### Results for crystals that contain zinc: mean nearest-neighbour distance and density

For 15 crystals that contain zinc, the mean nearest-neighbour distance and density were calculated with MACE-MPA-0+D3(BJ) using MACE 0.3.16. The results are tabulated below. Mean atomic masses were taken from the formulas, not from the calculations.

```
crystal      structure  mean nearest-neighbour distance (Å)  mean atomic mass (u)  density (g/cm³)
MgZnH4O4          P2/m                               1.2003                 15.77             3.23
Zn2P2O7           C2/m                               1.6255                 27.70             4.20
Ca3ZnO4          Pm-3m                               2.3397                 31.20             4.04
V2Zn2O7           C2/m                               1.7972                 31.33             4.17
MgZn5O6             Cm                               1.9829                 37.27             5.11
Nb2ZnCdO7           C2                               1.9240                 43.24             4.93
ZnGe2SnN4           Cm                               1.9087                 48.17             5.99
Rb2ZnNiCl6       P-3m1                               2.6334                 50.77             3.34
Zn3P2         P4_2/nmc                               2.3556                 51.62             4.74
Zn4SeS3             Cm                               2.3429                 54.58             4.47
Zn5CdSe2S4        P3m1                               2.3595                 60.46             4.68
Zn4Si3GeAs8        P-4                               2.3957                 63.61             4.85
ZnBe3Te4           R3m                               2.4570                 75.35             5.27
ZnCd2Se3         I-4m2                               2.5629                 87.85             5.46
ZnCu2GeTe4         I-4                               2.5718                 96.94             5.96
```

Of the crystals in the table, Rb2ZnNiCl6 had the largest mean nearest-neighbour distance (2.6334 Å) and MgZnH4O4 the smallest mean nearest-neighbour distance (1.2003 Å). In most cases, a crystal with a larger mean nearest-neighbour distance also showed a higher mean atomic mass. Against this tendency, the mean atomic mass of Rb2ZnNiCl6 (50.77 u) was lower than that of Zn4Si3GeAs8 (63.61 u), even though Rb2ZnNiCl6 had the larger mean nearest-neighbour distance (2.6334 Å against 2.3957 Å). Ca3ZnO4 and ZnGe2SnN4 also went against the trend. Ca3ZnO4 had the larger mean nearest-neighbour distance of the two (2.3397 Å against 1.9087 Å), but its mean atomic mass was lower, at 31.20 u against 48.17 u for ZnGe2SnN4.